The effective hole mass and effective electron mass were calculated for 13 crystals that contain yttrium. The method is PBE. The program is SIESTA. Relaxation of the structures was done earlier, with PBEsol.

| crystal | hole mass (mₑ) | electron mass (mₑ) |
|---|---|---|
| Y3AlIn2N6 (P31m) | 2.109 | 0.17 |
| Y2GaBN4 (P3m1) | 1.784 | 0.21 |
| YSc2AlN4 (I-4m2) | 0.328 | 0.21 |
| RbYCdN2 (Ima2) | 1.752 | 0.28 |
| YScAl2N4 (R-3m) | 0.454 | 0.33 |
| Y2ScAlGaN5 (Cm) | 0.490 | 0.37 |
| YAl5N6 (P2/m) | 0.523 | 0.42 |
| LaYSc2O6 (P4/mmm) | 0.714 | 0.61 |
| La2YAlO6 (P3m1) | 3.810 | 0.63 |
| LaYSc2O6 (R32) | 0.809 | 0.88 |
| LaYSc2O6 (P-3m1) | 1.642 | 0.95 |
| YNbO4 (P2/c) | 1.742 | 1.87 |
| YTaSi2O8 (I-4m2) | 2.442 | 1.89 |

There is no clear link between the effective electron mass and the effective hole mass here. Mean effective electron mass of the 6 crystals that contain oxygen: 1.14 mₑ. Mean effective electron mass of the others: 0.28 mₑ. The effective electron mass is largest for YTaSi2O8 (1.89 mₑ) and smallest for Y3AlIn2N6 (0.17 mₑ).